# Work function and surface energy of films with (001) faces

Below are 10 films with (001) faces. For each one, the table shows the work function and surface energy that come out of our PBE calculations in GPAW 26.7.0.

\begin{tabular}{lrrrr}
\hline
crystal & crystal structure & film & work function (eV) & surface energy (J/m²) \\
\hline
Sn(001) & Cmce & 9.7 Å & 4.00 & 0.3 \\
PdBi2(001) & C2/m & 11.2 Å & 4.13 & 0.4 \\
HgSb4(001) & P2\_1/c & 19.1 Å & 4.44 & 0.4 \\
Cu2Sb(001) & P4/nmm & 12.3 Å & 4.53 & 0.5 \\
FeGe(001) & P2\_13 & 4.7 Å & 4.44 & 1.1 \\
AlNi(001) & Pmmn & 5.1 Å & 3.83 & 1.2 \\
Cu(001) & fcc & 3.6 Å & 4.66 & 1.4 \\
W2MoSi6(001) & C222 & 13.3 Å & 4.27 & 2.0 \\
Mo(001) & bcc & 6.3 Å & 3.84 & 3.2 \\
TiTa2C3(001) & Immm & 9.4 Å & 4.11 & 3.7 \\
\hline
\end{tabular}

Cu(001) has the largest work function in the table, 4.66 eV, and AlNi(001) has the smallest, 3.83 eV. Sorting by work function doesn't sort the crystals by surface energy in any clear way.